The table below lists the work function and density of states near the Fermi level of 10 sheets that contain selenium, as calculated with PBE in GPAW with local orbitals.

```
crystal     work function (eV)  DOS within 0.2 eV of the Fermi level (states/eV per atom)
HfSnTe2Se2               5.343                                                      0.185
Bi3Se4                   4.411                                                      0.356
ReMoSe4                  4.258                                                      0.478
VSnSe4                   5.444                                                      0.494
VSn2Se6                  5.505                                                      0.496
ZrVSe4                   5.398                                                      0.524
Hf2VSe6                  5.480                                                      0.529
Zr2VSe6                  5.467                                                      0.556
Nb3Se4                   5.167                                                      0.681
NbMoTe2Se2               5.051                                                      0.806
```

Ordering the crystals by work function does not bring any evident order to their density of states near the Fermi level. The 5 crystals that contain vanadium have a mean work function of 5.459 eV, the others one of 4.846 eV.